### Ionisation energy, electron affinity and mean nearest-neighbour distance calculated for films that contain aluminium

The table below gives the ionisation energy, electron affinity and mean nearest-neighbour distance of 15 films that contain aluminium. All values were obtained from r2SCAN calculations carried out in the unnamed plane-wave code.

\begin{tabular}{lrrrrr}
\hline
crystal & crystal structure & film & ionisation energy (eV) & electron affinity (eV) & mean nearest-neighbour distance (Å) \\
\hline
AlWO4(110) & C2/m & 4.8 Å & 5.14 & 3.8 & 1.83 \\
ScAl2InO6(001) & P2\_1/c & 7.7 Å & 6.13 & 4.0 & 1.83 \\
Al3InN4(11-20) & P3m1 & 4.8 Å & 5.33 & 3.9 & 1.86 \\
AlGaPN(11-20) & R3m & 6.9 Å & 4.96 & 4.0 & 1.92 \\
AlGaAsN(11-20) & P3m1 & 10.6 Å & 4.65 & 4.0 & 2.02 \\
Sc4AlN5(100) & I4/m & 13.9 Å & 3.80 & 2.9 & 2.10 \\
Cs3AlF6(110) & Fm-3m & 6.5 Å & 6.57 & 0.8 & 2.14 \\
Al2In2P3N(11-20) & P3m1 & 5.8 Å & 5.57 & 4.2 & 2.25 \\
AlGa4P5(11-20) & R3m & 3.9 Å & 5.93 & 3.7 & 2.28 \\
ZnAlPS(11-20) & – & 13 Å, P at the surface & 6.05 & 3.9 & 2.30 \\
Al2GaP3(11-20) & P3m1 & 7.7 Å & 5.89 & 4.2 & 2.33 \\
AlInP2(11-20) & P3m1 & 14.0 Å & 5.53 & 3.9 & 2.40 \\
GaAlAs2(11-20) & P3m1 & 8.0 Å & 5.62 & 3.8 & 2.42 \\
SrAlGaSe4(101) & P4/nbm & 12.0 Å & 6.00 & 3.7 & 2.47 \\
AlGaInAs3(10-10) & P6\_3mc & 10.6 Å & 5.08 & 3.9 & 2.47 \\
\hline
\end{tabular}

No clear relationship between the ionisation energy and the mean nearest-neighbour distance is apparent in this table.